**Crystals of space group I-4 that contain sulfur: formation energy, lattice parameter a, band gap and density**

We calculated the formation energy, lattice parameter a, band gap and density of 7 crystals of space group I-4 that contain sulfur with WC, using SIESTA. The values are collected below.

| crystal | formation energy (eV/atom) | a (Å) | band gap (eV) | density (g/cm³) |
|---|---|---|---|---|
| ZnAu2SiS4 | -0.39 | 5.582 | 0.737 | 6.4 |
| AlGaAu2S4 | -0.48 | 5.615 | 0.493 | 6.1 |
| InTlAg2S4 | -0.34 | 5.847 | 0.000 | 5.6 |
| ZnCu2SiS4 | -0.66 | 5.234 | 1.799 | 4.1 |
| Ga2CdS4 | -0.72 | 5.517 | 2.175 | 4.0 |
| AlGaCu2S4 | -0.74 | 5.303 | 1.412 | 3.9 |
| Al2CdS4 | -1.00 | 5.520 | 2.883 | 3.2 |

Sorting by lattice parameter a roughly reverses the order by band gap: a larger lattice parameter a mostly goes with a smaller band gap. An exception appears with Al2CdS4, whose lattice parameter a of 5.520 Å exceeds that of ZnCu2SiS4 (5.234 Å). Its band gap, 2.883 eV, is nevertheless larger than that of ZnCu2SiS4, 1.799 eV. Across the table the lattice parameter a ranges from 5.234 Å for ZnCu2SiS4 to 5.847 Å for InTlAg2S4.

With WC, calculated band gaps usually come out smaller than in measurements.